**Calculated lattice parameter a, minimum direct gap and density of crystals of space group I-4**

The data cover 6 crystals of space group I-4. Their lattice parameter a, minimum direct gap and density were computed in VASP 6.6.1 at the SG4 level. The column with the mean atomic mass comes from the formula alone.

| crystal | mean atomic mass (u) | a (Å) | minimum direct gap (eV) | density (g/cm³) |
|---|---|---|---|---|
| Cu2ZnSnS4 | 55 | 5.37 | 0.2 | 4.7 |
| MgCu2GeSe4 | 67 | 5.60 | 0.2 | 5.0 |
| InCu2BSe4 | 71 | 5.46 | 0.6 | 5.9 |
| LiAl2AgTe4 | 85 | 6.30 | 1.8 | 4.8 |
| NaAl2AgTe4 | 87 | 6.60 | 1.5 | 4.6 |
| Al2CuAgTe4 | 92 | 6.12 | 1.1 | 5.4 |

Among these crystals, the lattice parameter a is largest for NaAl2AgTe4 (6.60 Å). It is smallest for Cu2ZnSnS4 (5.37 Å). The lattice parameter a and the minimum direct gap tend to rise together. Where the lattice parameter a is larger, the minimum direct gap is mostly larger too. MgCu2GeSe4 and InCu2BSe4 go against this tendency. MgCu2GeSe4 has the larger lattice parameter a of the two (5.60 Å against 5.46 Å). Yet its minimum direct gap is smaller (0.2 eV against 0.6 eV). A mean lattice parameter a of 6.34 Å holds for the 3 crystals that contain tellurium. The remaining crystals give a mean of 5.48 Å.